Computed values for crystals that contain oxygen: shear modulus and volume per atom

Calculations with PET-OMAD-S in UPET gave the shear modulus and volume per atom of 14 crystals that contain oxygen. The table below shows the results. The mean atomic mass depends only on the formula. The calculations do not affect it.

```
crystal     structure  mean atomic mass (u)  shear modulus (GPa)  volume per atom (Å³)
AlGaO3           C2/m                    29                84.52                  10.1
RbTcO4         I4_1/a                    41                 8.36                  18.6
MgV2O6           C2/m                    25                28.60                  13.1
TaInO4           P2/c                    60                68.48                  12.1
HfO2           Pca2_1                    70               112.64                  10.9
ZrSO            P2_13                    46                51.76                  15.2
NaLi3Cr2O8       C2/m                    20                21.68                  11.5
ZrGeO4          I-4m2                    38                54.78                  12.4
Ge3PbO8          Immm                    46                76.88                  10.6
HfSiO4       I4_1/amd                    45               107.62                  10.7
CdO          P4_2/mnm                    64                15.42                  16.8
MgO          P4_2/mnm                    20                33.87                  12.5
HfO2         fluorite                    70               132.20                  10.6
Al2InCu3O6       C2/m                    38                62.57                  11.1
```

The volume per atom and the shear modulus tend to move in opposite directions. A larger volume per atom usually goes with a lower shear modulus. The tendency does not hold for ZrSO and NaLi3Cr2O8. The volume per atom of ZrSO is larger: 15.2 Å³ against 11.5 Å³. But its shear modulus is higher: 51.76 GPa against 21.68 GPa. Of the crystals in the table, HfO2 (fluorite) has the highest shear modulus, at 132.20 GPa. RbTcO4 has the lowest, at 8.36 GPa. HfO2 (Pca2_1) and Al2InCu3O6 show how the shear modulus can differ at a similar volume per atom. The volume per atom is 10.9 Å³ and 11.1 Å³. The shear modulus is 112.64 GPa and 62.57 GPa.